Computed effective hole mass, effective electron mass and band gap for crystals of two elements

Below, 10 crystals of two elements are listed together with their effective hole mass, effective electron mass and band gap. All values were computed in VASP with HSE06+D3.

| crystal | structure | hole mass (mₑ) | electron mass (mₑ) | band gap (eV) |
|---|---|---|---|---|
| SO2 | Aea2 | 2.058 | 2.8 | 4.5 |
| CS14 | R-3m | 2.894 | 0.7 | 3.6 |
| HfS3 | P2_1/m | 0.759 | 0.6 | 1.9 |
| HfS2 | CdI2 type | 0.797 | 0.6 | 2.0 |
| HgS | P3_221 | 1.198 | 0.5 | 2.6 |
| GaS | R-3m | 0.523 | 0.5 | 2.6 |
| SnS2 | CdI2 type | 0.548 | 0.4 | 2.5 |
| SnS2 | P2_1/c | 0.799 | 0.4 | 3.1 |
| HgI | I4/mmm | 0.664 | 0.2 | 2.6 |
| Bi2Te3 | R3m | 0.224 | 0.1 | 0.7 |

SO2 and Bi2Te3 mark the two ends of the band gap range, at 4.5 eV and 0.7 eV respectively. A larger effective hole mass is, for most entries, accompanied by a larger band gap. The trend does not hold for HfS3 and GaS. Although the effective hole mass of HfS3, 0.759 mₑ, is larger than that of GaS, 0.523 mₑ, the band gap of HfS3 (1.9 eV) is smaller than that of GaS (2.6 eV). The tendency is also not followed by HfS2 relative to HgI. The effective hole mass is larger for HfS2 (0.797 mₑ) than for HgI (0.664 mₑ), whereas the band gap is smaller for HfS2 (2.0 eV) than for HgI (2.6 eV).